## Point defects in crystals that contain zinc: maximum gap near the Fermi level, change in volume per atom, substitution energy and distance to the site's neighbours

Listed are 16 point defects in crystals that contain zinc with their maximum gap near the Fermi level, change in volume per atom, substitution energy and distance to the site's neighbours, as calculated with PBE in VASP.

| crystal | crystal structure | defect | max. gap near the Fermi level (eV) | change in volume (%) | substitution energy (eV) | mean distance to neighbours (Å) |
|---|---|---|---|---|---|---|
| Zn2CdS3 | R3 | N-doped, cell of 24 atoms | 1.405 | -3.973 | 3.513 | 2.0417 |
| Cs2ZnBr4 | Pnma | Cl-doped, cell of 28 atoms | 3.800 | -0.658 | -0.294 | 2.2938 |
| MgZn4CdO6 | P3m1 | Al-doped, cell of 36 atoms | 0.348 | -0.490 | -3.172 | 1.8221 |
| TiZn2O4 | P4_122 | Cu-doped, cell of 28 atoms | 1.729 | -0.201 | 2.495 | 2.0022 |
| MgZnO2 | R-3m | Cu-doped, +1% biaxial strain in the (0001) plane, cell of 28 atoms | 1.236 | -0.187 | 2.166 | 2.1806 |
| ZnSiN2 | P3m1 | Al-doped, +1.2% biaxial strain in the (0001) plane, cell of 36 atoms | 0.729 | 0.106 | -0.942 | 1.8064 |
| MgZnSe2 | R-3m | Al-doped, cell of 28 atoms | 0.340 | 0.251 | -0.586 | 2.6258 |
| Zn2CdO3 | P3m1 | Sn-doped, cell of 24 atoms | 0.383 | 0.465 | -0.501 | 2.1623 |
| ZnTe | zinc blende | Cl-doped, cell of 32 atoms | 0.960 | 0.574 | 0.606 | 2.7573 |
| MgZn2O3 | P3m1 | Ga-doped, cell of 36 atoms | 1.008 | 0.603 | -0.090 | 1.9156 |
| ZnCdSeS | R3m | Ga-doped, cell of 28 atoms | 0.650 | 1.566 | 0.947 | 2.5480 |
| ZnCdO2 | P3m1 | La-doped, cell of 36 atoms | 0.257 | 1.952 | -4.905 | 2.2725 |
| MgZn2SeS2 | P3m1 | I-doped, +1.5% biaxial strain in the (0001) plane, cell of 24 atoms | 1.547 | 2.404 | 1.833 | 2.8493 |
| ZnS | wurtzite | Cl-doped, cell of 36 atoms | 1.955 | 2.416 | 1.628 | 2.5927 |
| Cu2ZnSnS4 | I-4 | Cd-doped, cell of 32 atoms | 0.616 | 3.295 | 0.209 | 2.5437 |
| Mg3ZnO4 | C2/m | In-doped, cell of 32 atoms | 2.524 | 4.068 | 2.309 | 2.2556 |

Crystals with a higher substitution energy generally have a larger maximum gap near the Fermi level. The tendency does not hold for Cu-doped MgZnO2 and Cl-doped Cs2ZnBr4: the substitution energy of Cu-doped MgZnO2 is higher (2.166 eV against -0.294 eV), while its maximum gap near the Fermi level is smaller (1.236 eV against 3.800 eV). Of the crystals listed, N-doped Zn2CdS3 has the highest substitution energy (3.513 eV) and La-doped ZnCdO2 the lowest substitution energy (-4.905 eV). The mean substitution energy is 1.626 eV for the 5 crystals that contain sulfur and -0.265 eV for the remainder. Defect energies are for neutral defects, with atoms exchanged with the pure elements.